Below are 13 crystals that contain cobalt. Their density, mean nearest-neighbour distance and maximum atomic spin moment come from PBE calculations run in GPAW. The mean atomic mass is read off the formula, so it does not depend on the calculations. PBE usually gives volumes slightly larger than measured, and so densities slightly too low.

| crystal | structure | density (g/cm³) | mean nearest-neighbour distance (Å) | max. spin moment of an atom (μB) | mean atomic mass (u) |
|---|---|---|---|---|---|
| FeCoF4 | Cmmm | 4.301 | 2.0260 | 3.637 | 31.8 |
| Sc2NbCoO6 | C2/m | 4.590 | 2.0016 | 1.877 | 33.8 |
| MnCo2Ni | I4/mmm | 8.443 | 2.4978 | 2.749 | 57.9 |
| FeCo2Ni | C2/m | 8.627 | 2.4935 | 2.612 | 58.1 |
| FeCo2Ni | P4mm | 8.630 | 2.4815 | 2.633 | 58.1 |
| ZnCo2As | Heusler | 8.767 | 2.5136 | 0.725 | 64.5 |
| CoNiCu | I4mm | 8.876 | 2.4679 | 1.714 | 60.4 |
| Co2NiAg | P4mm | 9.322 | 2.4949 | 1.758 | 71.1 |
| CoNi2Ru | F-43m | 9.602 | 2.4975 | 1.850 | 69.3 |
| InTlCo2Cu2 | P-6m2 | 10.347 | 2.5482 | 1.284 | 94.0 |
| CoRh | C2/m | 10.522 | 2.5528 | 1.787 | 80.9 |
| TiTaCoRu | P4mm | 10.991 | 2.6480 | 1.290 | 97.2 |
| Co2NiIr | Pmm2 | 12.758 | 2.5348 | 1.889 | 92.2 |

Sorting by maximum atomic spin moment roughly sorts by mean atomic mass as well, but in the opposite direction. Compare Co2NiIr and CoNiCu: the maximum atomic spin moment is 1.889 μB for Co2NiIr and 1.714 μB for CoNiCu, while the mean atomic mass is 92.2 u and 60.4 u. So here the larger maximum atomic spin moment goes with the higher mean atomic mass. Compare Sc2NbCoO6 and Co2NiIr. Their maximum atomic spin moments nearly match (1.877 μB against 1.889 μB), while their mean atomic masses are clearly apart (33.8 u against 92.2 u).